Point defects in crystals that contain zirconium, defect formation energy, maximum shift of a host atom and outward shift of the neighbours

The numbers in this table are calculated, not measured: defect formation energy, maximum shift of a host atom and outward shift of the neighbours for 19 point defects in crystals that contain zirconium, from PET-OMat-S runs in UPET.

| crystal | crystal structure | defect | defect formation energy (eV) | max. shift of a host atom (Å) | mean outward shift of neighbours (Å) |
|---|---|---|---|---|---|
| Zr2Ta3 | R-3m | Zr vacancy, cell of 34 atoms | 0.03 | 1.041 | −0.17 |
| ZrHf3O8 | P2/m | Hf vacancy (site 2 of 2), cell of 23 atoms | 17.02 | 0.484 | 0.21 |
| Zr2TiPtSi4 | Pm | Pt-on-Si antisite (next to 2 Pt, 3 Si, 1 Ti and 4 Zr), cell of 32 atoms | −0.97 | 0.204 | 0.05 |
| ZrHfCN | P3m1 | Hf vacancy, cell of 35 atoms | 6.38 | 0.174 | 0.15 |
| Zr2As3P | Pm | As vacancy (site 4 of 6), cell of 23 atoms | 2.11 | 0.173 | 0.00 |
| ZrHf5TiN7 | R3m | N vacancy (site 7 of 7), cell of 41 atoms | 2.98 | 0.141 | 0.09 |
| ZrHf2W3N6 | P-6 | Hf vacancy (site 2 of 2), cell of 35 atoms | 3.34 | 0.137 | 0.11 |
| Zr3Ti5N4 | Amm2 | N vacancy (next to 4 Ti and 2 Zr), cell of 23 atoms | 4.08 | 0.133 | 0.06 |
| Zr6HfC2N5 | Cm | Zr vacancy (site 5 of 6), cell of 27 atoms | 4.25 | 0.122 | 0.10 |
| ZrC | rock salt | Zr vacancy, cell of 31 atoms | 8.72 | 0.122 | 0.12 |
| Zr4AlGaC2 | P-6m2 | Ga vacancy, cell of 31 atoms | 2.28 | 0.118 | −0.01 |
| ZrHfV4 | F-43m | Zr-on-V antisite, cell of 24 atoms | 0.67 | 0.117 | 0.11 |
| ZrSiO4 | I4_1/amd | Si vacancy, cell of 35 atoms | 14.61 | 0.115 | 0.08 |
| ZrCuSiP | P4/nmm | Si-on-Cu antisite, cell of 32 atoms | 1.72 | 0.086 | 0.02 |
| ZrTa2C3 | P-3m1 | C vacancy (next to 3 Ta and 3 Zr), cell of 23 atoms | 0.86 | 0.078 | 0.06 |
| ZrZnNi4 | F-43m | Zn-on-Ni antisite, cell of 24 atoms | 0.20 | 0.070 | 0.00 |
| Zr4CuHg | P4/mmm | Cu-on-Hg antisite, cell of 24 atoms | 0.39 | 0.059 | −0.04 |
| ZrN | rock salt | N vacancy, cell of 53 atoms | 3.28 | 0.058 | 0.06 |
| ZrHf2TiSi8 | Pm | Zr-on-Hf antisite (site 2 of 2), cell of 24 atoms | −0.27 | 0.009 | 0.01 |

In most cases the crystal with the larger outward shift of the neighbours also has the higher defect formation energy. Compare the Zr-on-V antisite in ZrHfV4 with the N vacancy in Zr3Ti5N4: outward shift of the neighbours is 0.11 Å and 0.06 Å, defect formation energy is 0.67 eV and 4.08 eV. So the Zr-on-V antisite in ZrHfV4 has the larger outward shift of the neighbours but the lower defect formation energy. Mean outward shift of the neighbours: 0.11 Å for the 7 crystals that contain hafnium, 0.02 Å for all others. The outward shift of the neighbours runs from −0.17 Å for the Zr vacancy in Zr2Ta3 up to 0.21 Å for the Hf vacancy in ZrHf3O8.

All defects here are neutral. Their energies refer to atoms exchanged with the pure elements.